Computed formation energy, Debye temperature and electron–phonon coupling constant for a set of crystals of four elements

For 6 crystals of four elements, the formation energy, Debye temperature and electron–phonon coupling constant were determined by calculation. The method was PBEsol and the code was the unnamed code.

| crystal | structure | formation energy (eV/atom) | elastic Debye temperature (K) | electron–phonon coupling λ |
|---|---|---|---|---|
| Ti4AlSiN2 | P-6m2 | −1.335 | 732 | 0.3 |
| Ti2Ta2VN5 | P-6m2 | −1.415 | 713 | 0.5 |
| TaWMo2P4 | Pmm2 | −0.753 | 514 | 0.3 |
| Ta2WMoP4 | Pmm2 | −0.822 | 488 | 0.3 |
| Zr3Al3PdIr2 | P-62m | −0.891 | 319 | 0.5 |
| InAuPd2Sn | P3m1 | −0.417 | 219 | 0.5 |

The Debye temperature and the formation energy broadly move in opposite directions: where the former is higher, the latter is usually lower. Comparing TaWMo2P4 with Zr3Al3PdIr2 illustrates a departure from the trend. With a Debye temperature of 514 K against 319 K, TaWMo2P4 might be expected to follow the pattern, yet its formation energy of −0.753 eV/atom is higher than the −0.891 eV/atom found for Zr3Al3PdIr2. Of the crystals considered, InAuPd2Sn has the highest formation energy, at −0.417 eV/atom, whereas Ti2Ta2VN5 has the lowest, at −1.415 eV/atom.